## Volume per atom and formation energy of crystals of two elements

This table gives calculated values of the volume per atom and formation energy for 11 crystals of two elements. All calculations were carried out with PET-MAD-S 1.6 in UPET.

| crystal | volume per atom (Å³) | formation energy (eV/atom) |
|---|---|---|
| Mo2C (Pbcn) | 12.44 | -0.16 |
| InAg2 (P6_3/mmc) | 19.23 | 0.00 |
| Si5Sn3 (P-43m) | 25.34 | 0.15 |
| Ti5Si3 (P6_3/mcm) | 15.39 | -0.81 |
| ThPb (R-3m) | 30.56 | -0.31 |
| InN (WC type) | 13.08 | 0.41 |
| V2F (Fmmm) | 12.07 | -1.16 |
| RuBi2 (Pnnm) | 24.02 | 0.07 |
| TaC (P6_3mc) | 13.98 | -0.24 |
| BaAs (P-6m2) | 36.03 | -1.28 |
| LaPt2 (cubic Laves) | 20.03 | -1.14 |

No clear trend links the volume per atom to the formation energy in these results. At the top of the range for volume per atom is BaAs, with 36.03 Å³. At the bottom is V2F, with 12.07 Å³.